For 11 point defects in crystals that contain selenium, the maximum gap near the Fermi level and substitution energy below were computed with LDA using CP2K.

\begin{tabular}{lrrrr}
\hline
crystal & crystal structure & defect & max. gap near the Fermi level (eV) & substitution energy (eV) \\
\hline
Al2CdSe4 & I-4 & Ga-doped, cell of 35 atoms & 1.99 & 0.8 \\
ZnCdSeS & R3m & I-doped, cell of 28 atoms & 0.98 & 1.1 \\
Sn2SeO3 & R-3m & P-doped, cell of 24 atoms & 0.95 & 2.3 \\
AlSe & P-6m2 & P-doped, cell of 32 atoms & 0.62 & 1.6 \\
GaSe & R3m & Ge-doped, cell of 28 atoms & 0.37 & 1.7 \\
Sb2TeSeS & R3m & Cl-doped, −1.5\% biaxial strain in the (0001) plane, cell of 35 atoms & 0.34 & 0.0 \\
MoTeSe & P-6m2 & As-doped, cell of 24 atoms & 0.28 & 1.1 \\
Sb4Te3Se3 & – & Cl-doped, sheet, cell of 20 atoms & 0.26 & -0.4 \\
Sb2Te2Se & P-1 & Cl-doped, cell of 30 atoms & 0.24 & -0.5 \\
BiSbTeSe2 & Cm & Cl-doped, cell of 30 atoms & 0.23 & -0.4 \\
BiSbTe2Se & R3m & Br-doped, cell of 30 atoms & 0.21 & -0.5 \\
\hline
\end{tabular}

Broadly, maximum gap near the Fermi level and substitution energy rise together, so a larger maximum gap near the Fermi level usually means a higher substitution energy. Compare Ga-doped Al2CdSe4 and Ge-doped GaSe: the maximum gap near the Fermi level is 1.99 eV against 0.37 eV, so larger for Ga-doped Al2CdSe4, but the substitution energy of Ga-doped Al2CdSe4, 0.8 eV, is lower than the 1.7 eV of Ge-doped GaSe. For the 5 crystals that contain antimony, the substitution energy averages -0.4 eV. For the others it averages 1.4 eV. Defects are neutral, and the pure elements serve as the source and sink of atoms.